### Films with (110) faces that contain silicon: ionisation energy, electron affinity and minimum direct gap

The table lists the ionisation energy, electron affinity and minimum direct gap of 10 films with (110) faces that contain silicon, all calculated with PBEsol in GPAW 26.7.0. The crystal structures had been relaxed with PBE before these calculations.

| crystal | crystal structure | film | ionisation energy (eV) | electron affinity (eV) | minimum direct gap (eV) |
|---|---|---|---|---|---|
| SiO2(110) | C222_1 | 4.4 Å | 8.344 | 2.919 | 5.4 |
| HfSiO4(110) | I4_1/amd | 11.7 Å | 7.909 | 3.462 | 4.4 |
| In2Si2O7(110) | C2/m | 15.7 Å | 7.292 | 5.144 | 2.3 |
| SiS2(110) | I-42d | 12.0 Å | 6.445 | 3.995 | 2.5 |
| Y2Si2O7(110) | C2/m | 10.8 Å | 6.341 | 2.145 | 4.2 |
| LiSi2N3(110) | Cmc2_1 | 9.2 Å | 5.543 | 1.931 | 3.8 |
| CdSiAs2(110) | I-42d | 6.3 Å | 5.139 | 4.692 | 0.4 |
| SiC(110) | zinc blende | 15.4 Å, H-capped | 5.038 | 3.472 | 1.6 |
| SiSn(110) | zinc blende | 10.7 Å, H-capped | 4.526 | 3.627 | 1.0 |
| Si(110) | Ia-3 | 9.4 Å, H-capped | 4.492 | 4.010 | 0.5 |

Where the minimum direct gap was larger, the electron affinity was usually smaller. One counterexample was SiO2(110), whose minimum direct gap of 5.4 eV was larger than that of LiSi2N3(110), at 3.8 eV. Its electron affinity, 2.919 eV, was nevertheless larger than the 1.931 eV found for LiSi2N3(110). The largest electron affinity in the table, 5.144 eV, was found for In2Si2O7(110). The smallest, 1.931 eV, was found for LiSi2N3(110).